We used Quantum ESPRESSO with PBE to calculate the change in volume per atom, substitution energy and distance to the site's neighbours of 15 copper-doped crystals. The table shows the values.

```json
[
  {"crystal": "CaAg", "crystal structure": "Cmcm", "defect": "Cu-doped, cell of 24 atoms", "change in volume (%)": -1.06, "substitution energy (eV)": 0.462, "mean distance to neighbours (Å)": 3.0708},
  {"crystal": "MgMn2Te3", "crystal structure": "P-3m1", "defect": "Cu-doped, cell of 36 atoms", "change in volume (%)": -0.94, "substitution energy (eV)": 0.593, "mean distance to neighbours (Å)": 2.9596},
  {"crystal": "Au", "crystal structure": "fcc", "defect": "Cu-doped, cell of 27 atoms", "change in volume (%)": -1.04, "substitution energy (eV)": -0.042, "mean distance to neighbours (Å)": 2.8834},
  {"crystal": "Al2Ru", "crystal structure": "I4/mmm", "defect": "Cu-doped, cell of 27 atoms", "change in volume (%)": 0.29, "substitution energy (eV)": 1.808, "mean distance to neighbours (Å)": 2.8106},
  {"crystal": "LaRu2", "crystal structure": "cubic Laves", "defect": "Cu-doped, cell of 24 atoms", "change in volume (%)": -0.41, "substitution energy (eV)": -0.562, "mean distance to neighbours (Å)": 2.7358},
  {"crystal": "MgZnCd2Te4", "crystal structure": "I-4", "defect": "Cu-doped, cell of 32 atoms", "change in volume (%)": -2.13, "substitution energy (eV)": 1.435, "mean distance to neighbours (Å)": 2.6529},
  {"crystal": "AlRh", "crystal structure": "CsCl type", "defect": "Cu-doped, cell of 32 atoms", "change in volume (%)": -0.27, "substitution energy (eV)": 1.343, "mean distance to neighbours (Å)": 2.6286},
  {"crystal": "Hf2NiPtGe2", "crystal structure": "P-4m2", "defect": "Cu-doped, cell of 24 atoms", "change in volume (%)": 0.47, "substitution energy (eV)": 1.424, "mean distance to neighbours (Å)": 2.6060},
  {"crystal": "Co", "crystal structure": "fcc", "defect": "Cu-doped, cell of 27 atoms", "change in volume (%)": 0.14, "substitution energy (eV)": 0.368, "mean distance to neighbours (Å)": 2.5139},
  {"crystal": "ZnCdHgS3", "crystal structure": "P3m1", "defect": "Cu-doped, +2% biaxial strain in the (0001) plane, cell of 24 atoms", "change in volume (%)": -0.67, "substitution energy (eV)": 1.703, "mean distance to neighbours (Å)": 2.4087},
  {"crystal": "Cd2SeS", "crystal structure": "P3m1", "defect": "Cu-doped, −2.4% biaxial strain in the (0001) plane, cell of 36 atoms", "change in volume (%)": -0.91, "substitution energy (eV)": 1.263, "mean distance to neighbours (Å)": 2.3963},
  {"crystal": "Mg4ZrN4", "crystal structure": "P-43m", "defect": "Cu-doped, cell of 36 atoms", "change in volume (%)": -0.50, "substitution energy (eV)": 1.829, "mean distance to neighbours (Å)": 2.1639},
  {"crystal": "Mn3O4", "crystal structure": "I4_1/amd", "defect": "Cu-doped, cell of 28 atoms", "change in volume (%)": -2.37, "substitution energy (eV)": 1.445, "mean distance to neighbours (Å)": 2.0412},
  {"crystal": "Zn3CdO4", "crystal structure": "P3m1", "defect": "Cu-doped, cell of 32 atoms", "change in volume (%)": -0.17, "substitution energy (eV)": 2.498, "mean distance to neighbours (Å)": 2.0199},
  {"crystal": "Zn2Al3GaO8", "crystal structure": "R-3m", "defect": "Cu-doped, cell of 28 atoms", "change in volume (%)": -0.12, "substitution energy (eV)": 2.604, "mean distance to neighbours (Å)": 1.9893}
]
```

Cu-doped Zn2Al3GaO8 has the highest substitution energy, at 2.604 eV, and Cu-doped LaRu2 the lowest, at -0.562 eV. Where the substitution energy is higher, the distance to the site's neighbours is usually smaller. Cu-doped Al2Ru and Cu-doped Cd2SeS go against this tendency. The substitution energy of Cu-doped Al2Ru is higher (1.808 eV against 1.263 eV), yet its distance to the site's neighbours is larger (2.8106 Å against 2.3963 Å). Cu-doped Al2Ru and Cu-doped Mg4ZrN4 have nearly the same substitution energy, 1.808 eV and 1.829 eV. Their distances to the site's neighbours differ clearly, 2.8106 Å against 2.1639 Å. The mean substitution energy is 2.182 eV over the 3 crystals that contain oxygen and 0.969 eV over the remaining ones. All defects are neutral, and their energies refer to exchange of atoms with the pure elements.